Table of minimum direct gap, elastic constant C44 and birefringence, crystals that contain tin

We calculated minimum direct gap, elastic constant C44 and birefringence for 9 crystals that contain tin. The runs used PBEsol in VASP. Results are in the table.

| crystal | minimum direct gap (eV) | C44 (GPa) | birefringence, extraordinary less ordinary index |
|---|---|---|---|
| K4SnO4 (P-43m) | 2.57 | 1.1 | 0.0000 |
| Tl4SnS4 (P-43m) | 1.28 | 2.4 | 0.0000 |
| Rb2SnCl6 (Fm-3m) | 2.45 | 8.6 | 0.0000 |
| HfSnO3 (R3m) | 2.62 | 52.1 | -0.0828 |
| SnSiO4 (I-4m2) | 2.70 | 68.4 | 0.0246 |
| Mg4ZrSnO8 (F-43m) | 2.58 | 88.9 | 0.0000 |
| Mg2SnO4 (spinel) | 1.98 | 97.0 | 0.0000 |
| Mg2HfSnO6 (R3) | 3.45 | 98.5 | -0.0177 |
| Si5SnC6 (P31m) | 2.30 | 132.3 | 0.0633 |

No clear link between the elastic constant C44 and the birefringence appears in these results. Si5SnC6 has the highest elastic constant C44 in the table, at 132.3 GPa. K4SnO4 has the lowest, at 1.1 GPa. The 3 crystals that contain magnesium have a mean elastic constant C44 of 94.8 GPa. The others average 44.2 GPa.